# Crystals that contain zinc and their elastic constant C11, Young's modulus and transverse speed of sound

The table below lists 9 crystals that contain zinc with their elastic constant C11, Young's modulus and transverse speed of sound. All values were calculated with PBE in Quantum ESPRESSO.

| crystal | C11 (GPa) | Young's modulus (GPa) | transverse speed of sound (km/s) |
|---|---|---|---|
| ZnAl2O4 (spinel) | 273.86 | 255.01 | 4.741 |
| ZnGa2O4 (spinel) | 226.18 | 199.56 | 3.608 |
| NbZn3 (Cu3Au type) | 199.06 | 185.38 | 3.056 |
| ZnIn2O4 (spinel) | 193.69 | 152.20 | 2.993 |
| LaZnPO (P4/nmm) | 166.97 | 101.30 | 2.645 |
| Zn4SiSnO8 (F-43m) | 183.23 | 107.64 | 2.599 |
| SrZn2As2 (P-3m1) | 110.53 | 80.69 | 2.458 |
| Y2ZnSe4 (spinel) | 79.95 | 60.89 | 2.180 |
| ZnGaInTe4 (I-4) | 41.68 | 40.18 | 1.723 |

Among these crystals, ZnAl2O4 has the highest Young's modulus (255.01 GPa) and ZnGaInTe4 the lowest (40.18 GPa). There is no exception here: the crystals stand in the same order whether you sort by Young's modulus or by elastic constant C11. The mean Young's modulus is 163.14 GPa for the 5 crystals that contain oxygen and 91.78 GPa for all others.